Results for crystals that contain lutetium: band gaps

The following 13 crystals that contain lutetium were calculated with PBE in Quantum ESPRESSO 7.5, and the table gives their band gaps. The input structures were relaxed with PBEsol prior to this work. Mean atomic masses follow from the formula of each crystal and are not results of the calculations. PBE generally gives band gaps below the measured ones.

```
crystal    structure  mean atomic mass (u)  band gap (eV)
BaLu2Hf        P-6m2                166.44            0.0
BaLu2Zr        P-6m2                144.62            0.0
BaLu2Ti        P-6m2                133.78            0.0
Lu4P2O3        P-6m2                 89.98            0.0
Lu2InN3       I4/mmm                 84.46            0.9
Lu2Sc2Si3      P-6m2                 74.87            0.0
Lu2MgS4       spinel                 71.78            2.0
Lu2Sn2O7       Fd-3m                 63.58            2.8
LuScO3        I4/mcm                 53.58            1.4
LuGa2InO6         R3                 52.52            2.7
LuAlO3           R3c                 49.99            5.5
LuTaSi2O8      I-4m2                 45.01            3.6
LuScAl2O6      P-3m1                 36.99            4.1
```

There is a tendency for the mean atomic mass to be lower in crystals whose band gap is larger, with some exceptions. A counterexample is Lu2InN3 against Lu2Sc2Si3: its band gap is larger (0.9 eV against 0.0 eV), but its mean atomic mass of 84.46 u is higher than the 74.87 u of Lu2Sc2Si3. For the 7 crystals in the table that contain oxygen, the band gap averages 2.9 eV. The remaining crystals average 0.5 eV.